Listed here are 8 crystals of three elements with their minimum optical phonon frequency, c-axis Drude plasma energy, product of resistivity and mean free path and Poisson's ratio. These are calculated values, obtained with PBEsol in VASP, not measurements.

| crystal | structure | min. optical phonon at Γ (cm⁻¹) | c-axis Drude plasma energy (eV) | resistivity × mean free path (×10⁻¹⁶ Ω m²) | Poisson's ratio |
|---|---|---|---|---|---|
| Ti2RuMo | P4/mmm | 147.35 | 6.39 | 6.748 | 0.327 |
| TiAl4Cu | I4/mmm | 26.54 | 4.83 | 10.637 | 0.274 |
| BaRu2As2 | I4/mmm | 81.31 | 2.64 | 26.242 | 0.277 |
| ZrMoSi2 | R-3m | 148.09 | 2.48 | 14.454 | 0.369 |
| MnFeNi | P3m1 | 122.21 | 3.67 | 5.627 | 0.282 |
| ZrFe2Si2 | I4/mmm | 161.69 | 4.88 | 11.248 | 0.295 |
| TaSiC2 | P3m1 | 139.98 | 4.06 | 13.460 | 0.292 |
| ZrRu2Si2 | I4/mmm | 105.05 | 5.88 | 13.082 | 0.319 |

Broadly, the Poisson's ratio follows the minimum optical phonon frequency: a higher minimum optical phonon frequency mostly goes with a higher Poisson's ratio. One exception is ZrFe2Si2. Its minimum optical phonon frequency is higher than that of Ti2RuMo (161.69 cm⁻¹ against 147.35 cm⁻¹), yet its Poisson's ratio is lower (0.295 against 0.327). The same departure from the tendency also appears for TaSiC2 and ZrRu2Si2: the minimum optical phonon frequency of TaSiC2 is higher (139.98 cm⁻¹ versus 105.05 cm⁻¹), but its Poisson's ratio is lower, at 0.292 compared with 0.319. Of the crystals listed, ZrFe2Si2 has the highest minimum optical phonon frequency, at 161.69 cm⁻¹, and TiAl4Cu has the lowest minimum optical phonon frequency, at 26.54 cm⁻¹.